Band gap, density, volume per atom and bulk modulus of crystals that contain zinc: calculated values

The following table holds the band gap, density, volume per atom and bulk modulus of 12 crystals that contain zinc. The values come from calculations in CP2K with LDA.

| crystal | structure | band gap (eV) | density (g/cm³) | volume per atom (Å³) | bulk modulus (GPa) |
|---|---|---|---|---|---|
| ZnSnAsP | P3m1 | 0.00 | 5.26 | 22.91 | 66.5 |
| ZnCdSeS | Pmm2 | 0.82 | 5.23 | 22.92 | 68.5 |
| ZnO | P4_2/mnm | 0.73 | 5.61 | 12.04 | 145.3 |
| ZnHgSe2 | P3m1 | 0.00 | 7.09 | 24.84 | 61.6 |
| Zn4Te3Se | P4mm | 0.59 | 6.03 | 24.90 | 24.7 |
| ZnCdSn2Sb4 | I-4 | 0.00 | 5.92 | 31.61 | 48.3 |
| MgZnSe2 | P3m1 | 1.46 | 4.32 | 23.79 | 58.3 |
| ZnSnTeSe | Pm | 0.00 | 5.94 | 27.29 | 21.0 |
| ZnHgSe2 | P6_3mc | 0.00 | 7.09 | 24.83 | 62.0 |
| LaZnHg2 | Heusler | 0.00 | 11.11 | 22.63 | 75.3 |
| ZnCd2Te3 | Imm2 | 0.83 | 5.94 | 31.34 | 48.2 |
| Zn2SbI | P3m1 | 0.00 | 5.32 | 29.60 | 34.9 |

Across the table, the bulk modulus mostly decreases as the volume per atom increases. ZnCdSn2Sb4 and Zn4Te3Se depart from this tendency. The volume per atom of ZnCdSn2Sb4 is larger (31.61 Å³ against 24.90 Å³), but its bulk modulus is higher (48.3 GPa against 24.7 GPa). A mean bulk modulus of 31.3 GPa is found for the 3 crystals that contain tellurium, compared with 69.0 GPa for the rest. Volumes from LDA tend to be slightly below measured values. The densities are correspondingly slightly too high.